This table holds the minimum direct gap and effective electron mass of 10 crystals of three elements. The numbers come from SCAN calculations run in VASP 6.6.1. The structures used here come from an earlier relaxation with PBEsol, which is another method. Note the difference: the mean atomic mass is not computed. It is fixed by the formula.

\begin{tabular}{lrrr}
\hline
crystal & minimum direct gap (eV) & mean atomic mass (u) & electron mass (mₑ) \\
\hline
SiGeO4 (P6\_3) & 5.062 & 27 & 0.5 \\
ZrGeO4 (I4\_1/a) & 4.621 & 38 & 0.9 \\
Zr3HfO8 (P2) & 4.915 & 48 & 1.5 \\
Ba2Nb2O7 (Cmc2\_1) & 3.087 & 52 & 1.0 \\
KLaO2 (P6\_3/mmc) & 1.743 & 53 & 0.6 \\
CsNaCl2 (Cmcm) & 5.471 & 57 & 0.4 \\
BiSbO4 (C2/c) & 3.225 & 66 & 0.7 \\
BaPbCl6 (R-3m) & 0.680 & 70 & 0.2 \\
ZrHf3S8 (Amm2) & 1.061 & 74 & 0.5 \\
PtSnS4 (Imma) & 1.292 & 74 & 0.5 \\
\hline
\end{tabular}

Of all crystals in the table, CsNaCl2 has the largest minimum direct gap (5.471 eV). BaPbCl6 has the smallest minimum direct gap (0.680 eV). As a rule, a higher mean atomic mass comes with a smaller minimum direct gap. There may be exceptions.

Compare CsNaCl2 (mean atomic mass 57 u, minimum direct gap 5.471 eV) with ZrGeO4 (mean atomic mass 38 u, minimum direct gap 4.621 eV). CsNaCl2 has the higher mean atomic mass, yet the larger minimum direct gap. 6 crystals in the table contain oxygen. Their mean minimum direct gap is 3.776 eV. For the others, the mean is 2.126 eV.